The following 9 crystals that contain iodine were calculated with LDA (VWN) in FLEUR, and the table reports their effective electron mass, effective hole mass and band gap. The geometries were taken from an earlier relaxation performed with PBE+D3(BJ). The mean atomic mass column follows from the formula of each crystal and is included for reference.

| crystal | electron mass (mₑ) | hole mass (mₑ) | band gap (eV) | mean atomic mass (u) |
|---|---|---|---|---|
| PI3 (R-3) | 0.605 | 1.38 | 1.86 | 103 |
| AsPI6 (R3) | 0.430 | 0.97 | 1.80 | 108 |
| AsI3 (R-3) | 0.446 | 0.95 | 1.90 | 114 |
| MgI2 (CdI2 type) | 0.455 | 0.65 | 3.33 | 93 |
| ZnHgI4 (P-4m2) | 0.200 | 0.51 | 1.34 | 129 |
| Be2PI (P3m1) | 0.480 | 0.50 | 1.42 | 44 |
| AuI (P4_2/ncm) | 0.477 | 0.46 | 1.19 | 162 |
| Be2AsI (P3m1) | 0.399 | 0.41 | 1.17 | 55 |
| ZrIN (Pmmn) | 0.395 | 0.36 | 1.13 | 77 |

In general, the effective hole mass rises with the band gap, though not in every case. A case that does not fit is the comparison of MgI2 (band gap 3.33 eV, effective hole mass 0.65 mₑ) with PI3 (band gap 1.86 eV, effective hole mass 1.38 mₑ), where the larger band gap is accompanied by a smaller effective hole mass.

Splitting the table by whether the crystals contain phosphorus gives mean effective hole masses of 0.95 mₑ for those 3 and 0.56 mₑ for the rest. Of all entries, PI3 shows the largest effective hole mass (1.38 mₑ). At the other end stands ZrIN, with 0.36 mₑ.